Below are refractive index, lattice thermal conductivity at 300 K and Poisson's ratio for 9 crystals of space group R-3m. All numbers come from our own PBEsol calculations in the unnamed code.

| crystal | long-wavelength refractive index | lattice thermal conductivity at 300 K (W/(m K)) | Poisson's ratio |
|---|---|---|---|
| Mg3ZnGe2O8 | 1.9 | 16.86 | 0.2746 |
| SiGe5N8 | 2.6 | 48.36 | 0.2061 |
| Sc2AlIn2N5 | 3.0 | 8.18 | 0.2574 |
| Si3Ge3N8 | 2.5 | 47.37 | 0.1945 |
| Mg2GaIn3O8 | 2.0 | 16.12 | 0.3126 |
| Ge5SnN8 | 2.7 | 31.50 | 0.2188 |
| Mg3ZnSi2O8 | 1.8 | 13.35 | 0.2582 |
| Zr3Ge3N8 | 3.1 | 5.69 | 0.3357 |
| Zn2GaIn3O8 | 2.2 | 13.39 | 0.3186 |

We see a general tendency for a higher Poisson's ratio to go with a lower lattice thermal conductivity at 300 K. Mg2GaIn3O8 and Sc2AlIn2N5 do not fit the tendency. With the higher Poisson's ratio (0.3126 against 0.2574), Mg2GaIn3O8 still has the higher lattice thermal conductivity at 300 K (16.12 W/(m K) against 8.18 W/(m K)). Among these crystals, 3 contain silicon. Their lattice thermal conductivity at 300 K averages 36.36 W/(m K), while the rest average 15.29 W/(m K). Some of these crystals exist only on paper, and calculations like these do not show which of them can be made.